**Computed values for crystals that contain gallium: Young's modulus, elastic constant C13, elastic constant C11 and minimum optical phonon frequency**

Here we turn to 16 crystals that contain gallium, whose Young's modulus, elastic constant C13, elastic constant C11 and minimum optical phonon frequency were calculated with PET-MAD-S 1.6. All calculations were made in UPET 0.3.1, and the table below sets out the results.

```
crystal     structure  Young's modulus (GPa)  C13 (GPa)  C11 (GPa)  min. optical phonon at Γ (cm⁻¹)
YGaIn2N4         P3m1                  132.2      96.47      210.6                               33
GaInBiSb          R3m                   54.5      21.13       70.0                               37
Ga2InSbP2        P3m1                   77.2      36.08       95.2                               40
AlGa4InP6        P3m1                  113.1      33.23      141.2                               43
Al2Ga2InP5        R3m                  109.8      37.68      140.8                               50
GaInSb2         P-4m2                   60.9      33.83       80.0                               51
CaGa2Sb2         R-3m                   64.6      31.87       90.7                               59
Ga2GeTe         I-42d                   74.9      41.20       80.9                               64
Ga2CuSbS2       I-4m2                   83.2      51.67      116.8                               66
Ga2SbAsN2        P3m1                   67.4      46.91      122.9                               67
AlGa2As2P       I-4m2                  105.8      50.04      134.5                               86
Sc2Ga2InN5       R-3m                  283.1     100.42      404.8                               87
Y5GaN6           P3m1                  136.5      68.95      169.8                               94
AlGa4N5          R-3m                  392.5      91.83      518.6                              100
ScGaAs2          R-3m                   65.2      59.83      134.7                              117
VGaC2             R3m                  174.2     100.67      283.8                              149
```

The elastic constant C13 spans a range from 21.13 GPa for GaInBiSb up to 100.67 GPa for VGaC2. A higher elastic constant C11 mostly goes together with a higher elastic constant C13 in this table, although some crystals depart from this. Exceptions exist, and AlGa4InP6 and Ga2CuSbS2 provide one. Although AlGa4InP6 has the higher elastic constant C11 of the two, 141.2 GPa against 116.8 GPa, its elastic constant C13 of 33.23 GPa is lower than that of Ga2CuSbS2, 51.67 GPa. Averaged over the 5 crystals that contain nitrogen, the elastic constant C13 comes to 80.92 GPa, compared with 45.20 GPa for the rest.